**Calculated work function and density of states near the Fermi level of films with (100) faces**

This data set lists the work function and density of states near the Fermi level of 9 films with (100) faces, all calculated with PBE in Quantum ESPRESSO.

```
crystal         crystal structure                    film  work function (eV)  DOS within 0.2 eV of the Fermi level (states/eV per atom)
Ni3Pd2(100)                  C2/m                  11.2 Å               4.848                                                        1.7
Ti2Ta3W5(100)                   –  8 Å, Ti at the surface               3.751                                                        1.3
Ti2AlAs(100)                 Imm2                   3.4 Å               4.001                                                        1.1
TaWSi2Ge2(100)               C2/m                   8.2 Å               4.324                                                        0.7
SrCu2O3(100)                 Cmmm                   6.0 Å               4.041                                                        0.7
Hf2TiVSi4(100)                  –   7 Å, V at the surface               3.998                                                        0.6
ZrAl3(100)                 I4/mmm                  10.0 Å               4.260                                                        0.4
ZrTiN2(100)                  Pmmn                   7.7 Å               3.533                                                        0.4
TaNbSe8(100)                 P422                  18.0 Å               5.253                                                        0.3
```

No clear trend connects the work function with the density of states near the Fermi level here. The density of states near the Fermi level is highest for Ni3Pd2(100), with 1.7 states/eV per atom, and lowest for TaNbSe8(100), with 0.3 states/eV per atom.